Calculated maximum shift of a host atom and density of states near the Fermi level (method LDA, code VASP) are tabulated for 12 point defects in crystals that contain platinum.

```
crystal	crystal structure	defect	max. shift of a host atom (Å)	DOS within 0.4 eV of the Fermi level (states/eV per atom)
NiPtSi2	P4mm	Si vacancy (next to 2 Ni, 4 Pt and 4 Si), cell of 31 atoms	0.199	0.2
NbPt2Si3	Pmc2_1	Nb interstitial, cell of 25 atoms	1.464	0.2
Al5Ni2Cu2Pt	P3m1	Al-on-Cu antisite (next to 7 Al, 3 Cu and 1 Pt), cell of 30 atoms	0.189	0.3
PdPtSi2	Pmn2_1	Si-on-Pt antisite, +1.6% biaxial strain in the (001) plane, cell of 32 atoms	0.162	0.3
LuPtBi	half-Heusler	Lu vacancy, cell of 23 atoms	0.108	0.3
TiPd2PtSi4	Pm	Si-on-Pd antisite (11-fold site), cell of 32 atoms	0.210	0.4
Pt6SiGe2	P-62m	Pt-on-Ge antisite, cell of 27 atoms	0.810	0.4
YCu4Pt	F-43m	Pt vacancy, cell of 23 atoms	0.028	0.5
SrPt2	cubic Laves	Pt vacancy, cell of 23 atoms	0.075	0.5
YPt2	cubic Laves	N interstitial, cell of 25 atoms	0.421	0.6
PtIr	R-3m	Ir vacancy, cell of 31 atoms	0.074	1.3
Pt	R-3m	Pt interstitial, +2.4% biaxial strain in the (111) plane, cell of 28 atoms	0.417	1.3
```

The Nb interstitial in NbPt2Si3 has the largest maximum shift of a host atom in the table (1.464 Å), and the Pt vacancy in YCu4Pt has the smallest maximum shift of a host atom (0.028 Å). Sorting by density of states near the Fermi level leaves the maximum shift of a host atom without a recognizable pattern. The 5 crystals that contain silicon have a mean maximum shift of a host atom of 0.569 Å. For the others, the mean is 0.187 Å.